Below are calculated values for 9 crystals that contain fluorine. The table gives the formation energy, maximum atomic spin moment, band gap and volume per atom, computed with HSE06 in the unnamed plane-wave code.

```
crystal	structure	formation energy (eV/atom)	max. spin moment of an atom (μB)	band gap (eV)	volume per atom (Å³)
SrMnF6	Fm-3m	-3.1139	2.6	5.68	18.69
CaMnF6	Fm-3m	-3.1025	2.6	5.57	16.66
MgMnF6	Fm-3m	-2.9201	2.6	5.04	13.51
MnZnF6	Fm-3m	-2.4546	2.6	4.55	13.92
SrReF6	R-3m	-2.9507	1.8	4.09	13.86
CaReF6	R-3m	-2.8527	1.8	4.06	12.95
RePbF6	R-3m	-2.3156	1.8	3.59	14.23
BaCoF6	R-3m	-2.6914	3.6	2.81	14.29
MnCoF6	R-3	-2.5001	2.7	2.65	12.66
```

- In general, a higher formation energy goes with a smaller band gap.
- MnZnF6 and CaReF6 go against this. MnZnF6 has a higher formation energy (-2.4546 eV/atom against -2.8527 eV/atom), yet its band gap is larger (4.55 eV against 4.06 eV).
- RePbF6 and MnCoF6 also break the trend. RePbF6 has the higher formation energy (-2.3156 eV/atom against -2.5001 eV/atom), but its band gap is larger (3.59 eV against 2.65 eV).
- The band gap is largest for SrMnF6 (5.68 eV) and smallest for MnCoF6 (2.65 eV).